To get a feel for how such data can be read, we start from a table of 11 crystals that contain arsenic. Their band gaps were calculated with HSE06 in VASP 6.6.1. It is important to know that the atomic positions and cell shapes came from an earlier relaxation with r2SCAN. We should keep in mind that the mean atomic mass is fixed by the formula and is therefore not a calculated result.

```
crystal      structure  band gap (eV)  mean atomic mass (u)
MoAs           WC type           0.00                 85.44
Bi3As5Te6           Pm           0.00                126.22
ZnBePb2As4        Ama2           0.00                 98.56
In2AsP           P2_13           0.00                 83.88
In6As5P             Pm           0.53                 91.21
AlIn5As6          P3m1           0.67                 87.55
AlGa2In2As5        R3m           0.74                 77.07
AlB3As4          P-43m           1.59                 44.89
Ca8Bi3AsO2        Amm2           1.64                 75.32
Al5As3P2         I-4m2           2.10                 42.16
AsO2              C2/c           3.50                 35.64
```

There is a clear inverse trend between the mean atomic mass and the band gap. On the whole, the crystals with a higher mean atomic mass show a smaller band gap. An exception can be found in In6As5P and In2AsP. With 91.21 u, In6As5P has a higher mean atomic mass than In2AsP with 83.88 u, yet its band gap (0.53 eV) is larger than the band gap of In2AsP (0.00 eV).